## Table of elastic constant C12 and longitudinal speed of sound for crystals that contain gadolinium

The values below are calculated, not measured. They give the elastic constant C12 and longitudinal speed of sound of 10 crystals that contain gadolinium, from SevenNet-l3i5 runs in SevenNet.

```
crystal    structure  C12 (GPa)  longitudinal speed of sound (km/s)
GdP        rock salt      42.26                                 4.7
GdAgPb      P6_3/mmc      55.75                                 3.0
LaGd2YO6        P3m1     131.43                                 4.9
GdSb       rock salt      15.66                                 3.5
Gd8SeS3O8      P-3m1      81.06                                 4.9
GdAs       rock salt      27.97                                 4.0
Gd2TiAlO6     P4/mmm     158.64                                 6.6
GdGa3O6           R3     146.96                                 5.8
Gd2O3          P-4m2     102.04                                 4.8
GdYTe2         P-6m2      39.75                                 3.6
```

The elastic constant C12 ranges from 15.66 GPa for GdSb to 158.64 GPa for Gd2TiAlO6. The table shows a trend. When the longitudinal speed of sound is higher, the elastic constant C12 is mostly higher too. GdAgPb and GdAs are a counterexample. With 4.0 km/s against 3.0 km/s, GdAs has the higher longitudinal speed of sound. But its elastic constant C12 is lower: 27.97 GPa, against 55.75 GPa for GdAgPb. In the series GdP 42.26 GPa, GdAs 27.97 GPa, GdSb 15.66 GPa, one element moves down its group. The elastic constant C12 falls at each step.